Crystals that contain gallium: effective electron mass and band gap

Listed are 15 crystals that contain gallium together with their effective electron mass and band gap. The numbers come from calculations with GLLB-SC, run in GPAW 26.7.0. The geometries used here come from an earlier relaxation with PBEsol, not with the method that produced the tabulated values. Keep in mind that the mean atomic mass is simply worked out from the formula and is not an output of the calculations.

| crystal | structure | electron mass (mₑ) | band gap (eV) | mean atomic mass (u) |
|---|---|---|---|---|
| Sc2GaInO6 | R3 | 0.50 | 6.411 | 37 |
| Ga2O3 | C2/m | 0.29 | 4.552 | 37 |
| Ga3AlAs4 | P-43m | 0.07 | 1.477 | 67 |
| Ga4SbAsP2 | Cm | 0.09 | 0.469 | 67 |
| Ga2O3 | Ia-3 | 0.29 | 4.619 | 37 |
| ScAl2GaO6 | R3 | 0.48 | 7.736 | 26 |
| Ca3Ga3Ge2SnH3 | R3 | 0.21 | 0.987 | 50 |
| Al2GaIn3As3P3 | Cm | 0.11 | 1.968 | 65 |
| GaBO3 | R-3c | 0.53 | 6.746 | 26 |
| ScAlGa2N4 | P-42m | 0.28 | 4.302 | 33 |
| Al2GaN3 | I-4m2 | 0.28 | 5.085 | 28 |
| Ga2InP3 | I-4m2 | 0.14 | 2.183 | 58 |
| MgGa2O4 | spinel | 0.35 | 6.098 | 33 |
| GaInP2 | R3m | 0.12 | 1.485 | 62 |
| Ga5SbAs2P2 | Cm | 0.07 | 1.077 | 68 |

Averaged over the 6 crystals that contain oxygen, the effective electron mass is 0.41 mₑ, compared with 0.15 mₑ for the rest. As a rough rule in this set, the larger the band gap, the larger the effective electron mass, with some pairs breaking the pattern. A case that breaks the pattern is Al2GaIn3As3P3. Its band gap of 1.968 eV is larger than the 0.987 eV of Ca3Ga3Ge2SnH3, and yet its effective electron mass, at 0.11 mₑ, is smaller than the 0.21 mₑ of Ca3Ga3Ge2SnH3. A word of caution: whether all of these crystals can be made is not something these calculations show. Some of them have never left the paper.